A comparison of density, volume per atom, formation energy and density of states near the Fermi level across crystals that contain niobium

The density, volume per atom, formation energy and density of states near the Fermi level of 11 crystals that contain niobium are given in the table below. None of these values is measured: each was calculated with PBEsol in GPAW.

```
crystal  structure  density (g/cm³)  volume per atom (Å³)  formation energy (eV/atom)  DOS within 0.2 eV of the Fermi level (states/eV per atom)
TiNbWC3       P3m1            9.631                10.363                     -0.5228                                                        0.4
TiNbN2    I4_1/amd            7.067                 9.915                     -1.5636                                                        0.4
NbVN          P3m1            7.327                11.925                     -0.9459                                                        0.5
NbZn2Fe     P4/mmm            8.345                13.905                     -0.0053                                                        0.5
NbReB         Fmmm           13.126                12.226                     -0.4262                                                        0.7
ScNbSi2       Amm2            4.954                16.258                     -0.4644                                                        0.7
TaNbIr2     P4/mmm           17.549                15.572                     -0.5565                                                        0.8
ZrNbNi2         Pm            8.276                15.125                     -0.2919                                                        1.1
MgNb3        Fm-3m            7.044                17.859                      0.3073                                                        1.1
Nb6ZnNi       Pm-3            8.736                16.192                     -0.0411                                                        1.4
Nb6InTl       Pm-3            9.987                18.221                      0.0471                                                        1.5
```

The volume per atom ranges from 9.915 Å³ for TiNbN2 up to 18.221 Å³ for Nb6InTl. In most cases a larger volume per atom goes with a higher density of states near the Fermi level. ScNbSi2 and ZrNbNi2 are a case where the tendency fails, since ScNbSi2 has the larger volume per atom (16.258 Å³ compared with 15.125 Å³) but a density of states near the Fermi level that is lower (0.7 states/eV per atom compared with 1.1 states/eV per atom). With nearly equal volume per atom, 16.258 Å³ for ScNbSi2 and 16.192 Å³ for Nb6ZnNi, the two crystals still have a clearly different density of states near the Fermi level, 0.7 states/eV per atom and 1.4 states/eV per atom.